## Crystals of space group P-3m1 that contain carbon: effective electron mass and lattice parameter c

These are calculated values, not measured ones: effective electron mass and lattice parameter c for 11 crystals of space group P-3m1 that contain carbon, computed with PBEsol using Quantum ESPRESSO 7.5.

| crystal | electron mass (mₑ) | c (Å) |
|---|---|---|
| K2PtC2 | 0.24 | 5.18 |
| Rb2PtC2 | 0.27 | 5.19 |
| Cs2PtC2 | 0.32 | 5.20 |
| Na2PdC2 | 0.21 | 5.22 |
| K2PdC2 | 0.37 | 5.23 |
| Cs2PdC2 | 0.45 | 5.25 |
| MgAl2C2 | 0.36 | 5.77 |
| CaAl2C2 | 0.38 | 6.20 |
| SrAl2C2 | 0.34 | 6.53 |
| Zr2CN4 | 0.79 | 8.00 |
| Hf2CN4 | 1.09 | 8.00 |

- Of all entries, Hf2CN4 has the largest effective electron mass (1.09 mₑ), while the effective electron mass of Na2PdC2 is smallest (0.21 mₑ).
- There is a tendency for the effective electron mass to be larger where the lattice parameter c is larger.
- Compare SrAl2C2 with Cs2PdC2: at 6.53 Å against 5.25 Å, the lattice parameter c of SrAl2C2 is larger, while its effective electron mass of 0.34 mₑ is smaller than the 0.45 mₑ of Cs2PdC2.
- For MgAl2C2 0.36 mₑ, CaAl2C2 0.38 mₑ, SrAl2C2 0.34 mₑ, where only one element moves down the group, the effective electron mass goes up at some steps and down at others.